### Crystals that contain lithium compared by volume per atom, shear modulus and density

For 10 crystals that contain lithium we calculated the volume per atom, shear modulus and density with PET-MAD-S 1.6, using UPET. The results are collected in the table below.

```
crystal               volume per atom (Å³)  shear modulus (GPa)  density (g/cm³)
NaLiBr2 (P4/mmm)                      23.7                14.79             3.32
Cs2LiLaCl6 (P4/mmm)                   31.5                11.29             3.29
Li7Mg (Im-3m)                         21.1                 5.42             0.72
Na3LiAgBr2Cl3 (Imm2)                  22.5                14.48             3.32
LiMgAgSn (F-43m)                      18.6                17.78             5.75
LiInPtSn (F-43m)                      18.0                16.92            10.04
Li2AlRu (F-43m)                       13.3                38.42             4.43
Li2MgGe2Sn (R3m)                      21.1                29.48             3.96
Ca4Li2CdAg (R-3m)                     27.6                16.64             2.96
Li2AlCuAs2 (R3m)                      17.6                29.46             3.99
```

The highest shear modulus in the table belongs to Li2AlRu, and the lowest shear modulus belongs to Li7Mg. In most rows, a higher density is paired with a higher shear modulus. Treat this as a tendency, not a rule.

LiInPtSn and Li2MgGe2Sn go against this tendency. The density of LiInPtSn (10.04 g/cm³) is higher than that of Li2MgGe2Sn (3.96 g/cm³), yet its shear modulus (16.92 GPa) is lower than the shear modulus of Li2MgGe2Sn (29.48 GPa). Na3LiAgBr2Cl3 and Ca4Li2CdAg form a further exception. Na3LiAgBr2Cl3 has 3.32 g/cm³ for its density and Ca4Li2CdAg has 2.96 g/cm³, so the density of Na3LiAgBr2Cl3 is higher. Even so, Na3LiAgBr2Cl3 has a shear modulus of 14.48 GPa, which is lower than the 16.64 GPa of Ca4Li2CdAg.